Density of states near the Fermi level and defect formation energy in a set of point defects in crystals that contain nitrogen

The table below lists the density of states near the Fermi level and defect formation energy of 8 point defects in crystals that contain nitrogen, all calculated with PBE in VASP.

| crystal | crystal structure | defect | DOS within 0.4 eV of the Fermi level (states/eV per atom) | defect formation energy (eV) |
|---|---|---|---|---|
| GaInAsN | P3m1 | O interstitial, cell of 37 atoms | 0.1 | -0.547 |
| Zr2AlN | P6_3/mmc | H interstitial, cell of 33 atoms | 0.4 | -0.107 |
| AlGaAsN | P3m1 | Al vacancy, cell of 35 atoms | 0.1 | 0.422 |
| Hf4TiCN4 | R3m | C-on-N antisite (site 3 of 4), cell of 30 atoms | 0.3 | 1.156 |
| TiNbCN | R3m | C-on-N antisite, cell of 28 atoms | 0.3 | 1.235 |
| ZrHf3N4 | P4/mmm | Zr vacancy, cell of 31 atoms | 0.3 | 2.231 |
| TiMo3N4 | P-6m2 | Ti vacancy, +1.5% biaxial strain in the (0001) plane, cell of 31 atoms | 0.4 | 3.010 |
| Zr6CN3 | R3 | N vacancy (site 2 of 3), cell of 29 atoms | 0.6 | 3.660 |

The N vacancy in Zr6CN3 has the highest defect formation energy here, 3.660 eV, while the O interstitial in GaInAsN has the lowest defect formation energy, -0.547 eV. The density of states near the Fermi level and the defect formation energy mostly rise together here. The tendency does not hold everywhere. Compare the H interstitial in Zr2AlN and the C-on-N antisite in TiNbCN: the density of states near the Fermi level is 0.4 states/eV per atom for the H interstitial in Zr2AlN and 0.3 states/eV per atom for the C-on-N antisite in TiNbCN, while the defect formation energy is -0.107 eV for the H interstitial in Zr2AlN and 1.235 eV for the C-on-N antisite in TiNbCN, so the defect formation energy of the H interstitial in Zr2AlN is lower.

Each defect is neutral, and its energy is computed for atoms exchanged with the pure elements.